Sheets that contain indium: minimum direct gap and energy above the bulk

For each of 16 sheets that contain indium, the table shows the minimum direct gap and energy above the bulk. These figures were computed with PBE+D3(BJ), using GPAW 26.7.0.

| crystal | form | minimum direct gap (eV) | energy above the bulk (J/m²) |
|---|---|---|---|
| In2Sb2Te3S3 | 2 layers | 0.213 | 0.37 |
| In2Sb2Te3Se3 | 2 layers | 0.508 | 0.42 |
| InBi2SbTe4S2 | single layer | 0.851 | 0.42 |
| Ga2In2TeS3 | 2 layers | 1.025 | 0.27 |
| InCuP2Se6 | 2 layers | 0.808 | 0.30 |
| In8Se5S3 | 2 layers | 1.254 | 0.31 |
| Ga2InSe2S | single layer | 2.047 | 0.29 |
| InBiSe3 | 3 layers | 0.870 | 0.41 |
| Ga4In2Se3S3 | single layer | 2.066 | 0.29 |
| AlGaIn2Te2Se2 | single layer | 1.225 | 0.31 |
| GaIn5Se4S2 | single layer | 1.798 | 0.30 |
| GaInSe3 | single layer | 0.481 | 0.37 |
| AlInS3 | 2 layers | 1.770 | 0.31 |
| Al2GaInTeSe3 | single layer | 1.859 | 0.29 |
| Ga5InSe4S2 | 2 layers | 1.587 | 0.30 |
| In2Se2S | single layer | 1.006 | 0.32 |

At one end of the minimum direct gap column stands Ga4In2Se3S3 with 2.066 eV. At the other end stands In2Sb2Te3S3 with 0.213 eV. In most pairs of crystals, the one with the larger minimum direct gap has the lower energy above the bulk. Compare GaIn5Se4S2 with Ga2In2TeS3. With 1.798 eV against 1.025 eV, GaIn5Se4S2 has the larger minimum direct gap. Its energy above the bulk, however, is higher, at 0.30 J/m² against 0.27 J/m². Crystals that contain antimony, 3 in all, average 0.524 eV in minimum direct gap, against 1.369 eV for the rest.